Comparing crystals of space group I-4m2 that contain germanium by elastic constant C33 and Debye temperature

For each of 11 crystals of space group I-4m2 that contain germanium, the table gives the elastic constant C33 and Debye temperature, computed with PBEsol using the VASP code. Whether all of these crystals can be made is a question that calculations of this sort leave open. Some have never existed outside a computer.

\begin{tabular}{lrr}
\hline
crystal & C33 (GPa) & elastic Debye temperature (K) \\
\hline
YTaSiGeO8 & 487 & 562.2 \\
Hf2SiGeO8 & 475 & 552.9 \\
ScTaGe2O8 & 465 & 565.7 \\
ScTaSiGeO8 & 465 & 615.4 \\
HfSiGeSnO8 & 439 & 552.3 \\
LaTaSiGeO8 & 398 & 501.6 \\
HfGeO4 & 262 & 422.8 \\
CaCoNiGe2 & 158 & 378.0 \\
Si2Ge & 144 & 496.9 \\
SrZnCuGe2 & 134 & 325.1 \\
Sc2GeTe4 & 123 & 253.9 \\
\hline
\end{tabular}

YTaSiGeO8 has the highest elastic constant C33 in the table, 487 GPa, and Sc2GeTe4 the lowest elastic constant C33, 123 GPa. On the whole, crystals with a higher Debye temperature also have a higher elastic constant C33, though the rule is not strict. One pair that breaks the pattern is ScTaSiGeO8 and YTaSiGeO8. Although ScTaSiGeO8 has a higher Debye temperature (615.4 K, compared with 562.2 K for YTaSiGeO8), its elastic constant C33 is lower (465 GPa, compared with 487 GPa).